Calculated formation energy, lattice parameter a and density of crystals with the rock-salt structure

The table below holds the formation energy, lattice parameter a and density of 13 crystals with the rock-salt structure, obtained from SevenNet-0 calculations performed in SevenNet. The mean atomic mass requires no calculation, as the formula determines it.

```
crystal  formation energy (eV/atom)   a (Å)  density (g/cm³)  mean atomic mass (u)
RbCl                          −2.02  6.7126              2.7                  60.5
ErBi                          −0.82  6.2926             10.0                 188.1
YSb                           −1.18  6.2186              5.8                 105.3
GdAs                          −1.54  5.8963              7.5                 116.1
LaS                           −2.16  5.8769              5.6                  85.5
RbF                           −2.65  5.7268              3.7                  52.2
NiI                            0.35  5.3898              7.9                  92.8
GdN                           −1.61  4.9982              9.1                  85.6
VSi                           −0.03  4.9017              4.5                  39.5
YO                            −2.82  4.8611              6.1                  52.5
LuN                           −1.92  4.7550             11.7                  94.5
GaN                           −0.10  4.2776              7.1                  41.9
SiC                            0.46  4.0526              4.0                  20.0
```

At the extremes of density lie LuN, with 11.7 g/cm³, and RbCl, with 2.7 g/cm³. Crystals with a higher density tend to have a higher mean atomic mass as well. GdN departs from this trend: its density of 9.1 g/cm³ exceeds the 5.8 g/cm³ of YSb, yet its mean atomic mass of 85.6 u is lower than the 105.3 u of YSb. Heavier atoms would raise the density of YSb, but they occupy 30.059 Å³ each, compared with 15.608 Å³ in GdN. The larger volume per atom makes YSb the less dense of the two. Averaged over the 3 crystals that contain nitrogen, the density is 9.3 g/cm³. The remaining crystals average 5.8 g/cm³.